The values of electron affinity and ionisation energy below were calculated, not measured. They cover 8 films that contain silicon and were obtained with WC in SIESTA 5.4.2. The geometries used here were relaxed with PBE first.

```
crystal         crystal structure                     film  electron affinity (eV)  ionisation energy (eV)
VNiSi(110)           half-Heusler                    7.8 Å                   4.627                   4.648
Y2Si2SeO6(110)                  –  11 Å, Se at the surface                   2.518                   6.405
Mg2SiSnN4(100)                I-4                    9.5 Å                   5.130                   5.156
SiSe2(110)                  I-42d                    8.5 Å                   4.224                   6.108
BaAl2Si2(010)                Pnma                    4.3 Å                   2.831                   3.277
LaNbSi2O8(100)              I-4m2                   10.4 Å                   4.590                   6.905
ZrNbSiB(11-20)                R3m                    3.4 Å                   3.902                   3.925
SiGe(110)             zinc blende          4.0 Å, H-capped                   2.815                   5.010
```

Of all entries, Mg2SiSnN4(100) has the largest electron affinity (5.130 eV). Y2Si2SeO6(110) has the smallest (2.518 eV). Between the ionisation energy and the electron affinity, this table shows no clear connection.